# A table of densities of states near the Fermi level for crystals of space group P-6m2

For 10 crystals of space group P-6m2, we calculate the densities of states near the Fermi level with LDA, running the calculations in GPAW, and collect the results in the table below. The mean atomic mass is simple arithmetic on the formula, not an output of the calculations.

```
crystal	mean atomic mass (u)	DOS within 0.2 eV of the Fermi level (states/eV per atom)
CdCuPF	56.5	0.245
Cu2PBrN2	44.3	0.261
MnRh3B2C2	51.2	0.293
Hf2Nb3N5	70.6	0.349
RuMoGe	89.9	0.359
Ti2Nb3N5	44.4	0.484
TiGa2Ag	73.8	0.525
VCo2MoSb4	94.0	0.689
Y3Ga3In2	88.2	0.882
ReTeSe	130.9	0.924
```

ReTeSe has the highest density of states near the Fermi level in the table, 0.924 states/eV per atom, while CdCuPF has the lowest, 0.245 states/eV per atom. Crystals with a higher density of states near the Fermi level mostly have a higher mean atomic mass as well. The trend does not hold for Ti2Nb3N5 and CdCuPF. The density of states near the Fermi level of Ti2Nb3N5 (0.484 states/eV per atom) exceeds that of CdCuPF (0.245 states/eV per atom), while the mean atomic mass of Ti2Nb3N5 (44.4 u) is lower than the 56.5 u of CdCuPF.